Mean nearest-neighbour distance and net spin moment per atom for a set of sheets that contain oxygen

For 20 sheets that contain oxygen, the mean nearest-neighbour distance and net spin moment per atom were calculated with VASP 6.6.1 at the PBEsol level and are given in the table.

```json
[
  {"crystal": "CrBrO", "mean nearest-neighbour distance (Å)": 2.13, "net moment per atom (μB)": 1.00},
  {"crystal": "Mn2GeO2", "mean nearest-neighbour distance (Å)": 1.89, "net moment per atom (μB)": 1.12},
  {"crystal": "CuSnO2", "mean nearest-neighbour distance (Å)": 2.00, "net moment per atom (μB)": 0.07},
  {"crystal": "Cr2SBr2O", "mean nearest-neighbour distance (Å)": 2.26, "net moment per atom (μB)": 1.00},
  {"crystal": "MnBrO", "mean nearest-neighbour distance (Å)": 2.13, "net moment per atom (μB)": 1.33},
  {"crystal": "VO2", "mean nearest-neighbour distance (Å)": 1.93, "net moment per atom (μB)": 0.20},
  {"crystal": "GaFeI2O2", "mean nearest-neighbour distance (Å)": 2.20, "net moment per atom (μB)": 0.00},
  {"crystal": "CoO2", "mean nearest-neighbour distance (Å)": 1.85, "net moment per atom (μB)": 0.33},
  {"crystal": "InFeCl2O2", "mean nearest-neighbour distance (Å)": 2.18, "net moment per atom (μB)": 0.79},
  {"crystal": "ScFeCl2O2", "mean nearest-neighbour distance (Å)": 2.16, "net moment per atom (μB)": 0.79},
  {"crystal": "CrFeO4", "mean nearest-neighbour distance (Å)": 1.88, "net moment per atom (μB)": 0.67},
  {"crystal": "Cr3InCl4O4", "mean nearest-neighbour distance (Å)": 2.11, "net moment per atom (μB)": 0.75},
  {"crystal": "Mn2AsPO6", "mean nearest-neighbour distance (Å)": 1.74, "net moment per atom (μB)": 1.00},
  {"crystal": "NiO8F2", "mean nearest-neighbour distance (Å)": 1.58, "net moment per atom (μB)": 0.18},
  {"crystal": "GaFeBr2O2", "mean nearest-neighbour distance (Å)": 2.11, "net moment per atom (μB)": 0.00},
  {"crystal": "OsReO6", "mean nearest-neighbour distance (Å)": 1.82, "net moment per atom (μB)": 0.13},
  {"crystal": "TiVO4", "mean nearest-neighbour distance (Å)": 1.93, "net moment per atom (μB)": 0.17},
  {"crystal": "VCrCl2O2", "mean nearest-neighbour distance (Å)": 2.08, "net moment per atom (μB)": 0.83},
  {"crystal": "NiCl2O8", "mean nearest-neighbour distance (Å)": 1.50, "net moment per atom (μB)": 0.18},
  {"crystal": "CuMoTeO6", "mean nearest-neighbour distance (Å)": 1.86, "net moment per atom (μB)": 0.11}
]
```

- A clear trend of the net spin moment per atom with the mean nearest-neighbour distance is not found for these crystals.
- The mean net spin moment per atom is 1.15 μB for the 3 crystals that contain manganese and 0.42 μB for all other crystals in the table.
- MnBrO and Cr3InCl4O4 differ little in mean nearest-neighbour distance (2.13 Å against 2.11 Å) but clearly in net spin moment per atom (1.33 μB against 0.75 μB).